# Mean nearest-neighbour distance and band gap across single layers

Here we have 11 single layers, and for each one the table lists the mean nearest-neighbour distance and band gap, which we calculated with rVV10 in Quantum ESPRESSO.

| crystal | mean nearest-neighbour distance (Å) | band gap (eV) |
|---|---|---|
| HfTe2 | 2.9236 | 0.0 |
| Sc2GeTe2Se2 | 2.7658 | 0.0 |
| ZrHfTe2Se2 | 2.7790 | 0.0 |
| SiSnTe | 2.9576 | 0.0 |
| GeBi2Te2Se2 | 2.9577 | 0.3 |
| Sb2S3 | 2.7518 | 0.8 |
| BAs | 1.9686 | 0.8 |
| MoTeS | 2.5611 | 0.9 |
| WSe2 | 2.5716 | 1.5 |
| LaBiI6 | 3.1409 | 2.7 |
| YBiI6 | 3.0620 | 2.9 |

For mean nearest-neighbour distance, the two ends are LaBiI6 at 3.1409 Å and BAs at 1.9686 Å. Mean nearest-neighbour distance and band gap don't seem to be connected in any clear way for these crystals.